Listed are 8 point defects in crystals that contain sulfur with their gap between filled and empty levels and change in volume per atom, as calculated in the unnamed code with r2SCAN.

```
crystal,crystal structure,defect,gap between filled and empty levels (eV),change in volume (%)
Na2H6SeSO10,P1,"K-doped, cell of 40 atoms",4.79,5.61
Zn2SeS,P-4m2,"Te-doped, cell of 32 atoms",2.04,2.44
Ga2Se2S,Imm2,"Te-doped, cell of 45 atoms",1.80,1.20
GaCuHg2S4,I-4,"In-doped, cell of 32 atoms",0.00,1.03
Zn2AlCuS4,I-42m,"Ti-doped, cell of 40 atoms",0.78,0.66
MgCdS2,P3m1,"P-doped, cell of 36 atoms",0.00,0.21
Cu2ZnSnS4,Pmn2_1,"P-doped, cell of 32 atoms",0.00,0.18
Na3SbSeS3,R3m,"Ti-doped, cell of 32 atoms",0.00,-1.80
```

Where the change in volume per atom was larger, the gap between filled and empty levels was mostly larger too. Against this tendency, In-doped GaCuHg2S4 had a larger change in volume per atom than Ti-doped Zn2AlCuS4 (1.03 % and 0.66 %) but a smaller gap between filled and empty levels (0.00 eV and 0.78 eV). Averaged over the 4 crystals that contain selenium, the gap between filled and empty levels was 2.16 eV. For the rest it was 0.20 eV.